## Computed maximum shift of a host atom, defect formation energy and maximum gap near the Fermi level for selected point defects in crystals that contain phosphorus

Using the unnamed code with PBE, the maximum shift of a host atom, defect formation energy and maximum gap near the Fermi level were calculated for each of 10 point defects in crystals that contain phosphorus, and the table records the results.

```
crystal	crystal structure	defect	max. shift of a host atom (Å)	defect formation energy (eV)	max. gap near the Fermi level (eV)
BPO4	I-4	O interstitial, cell of 49 atoms	0.72	2.68	4.73
BaSnP2O8	C2/m	O vacancy (site 2 of 3), cell of 35 atoms	0.31	3.73	3.16
Sc2AsPO8	I-4m2	O vacancy (next to 1 P), cell of 47 atoms	0.14	4.47	2.69
AlGa3P4	P-4m2	F interstitial, cell of 33 atoms	0.27	-1.76	1.59
Al2GaIn3P6	P-4m2	In-on-Al antisite, cell of 24 atoms	0.15	0.81	1.21
Ca2Be4As3P	Cm	P vacancy, cell of 49 atoms	0.28	3.84	0.96
BP	I-4m2	P-on-B antisite, +1.5% biaxial strain in the (001) plane, cell of 32 atoms	0.23	4.20	0.49
Zn3P2	P4_2/nmc	H interstitial, cell of 41 atoms	0.75	1.11	0.48
Ba3P4	Fdd2	Ba interstitial, cell of 29 atoms	1.97	3.84	0.36
InP	zinc blende	Cu interstitial, cell of 33 atoms	0.07	1.65	0.31
```

In this set, the defect formation energy ranged from −1.76 eV for the F interstitial in AlGa3P4 to 4.47 eV for the O vacancy in Sc2AsPO8. In this table, the defect formation energy and the maximum shift of a host atom showed no clear relation to each other. The defect energies were computed for neutral defects, with atoms exchanged with the pure elements.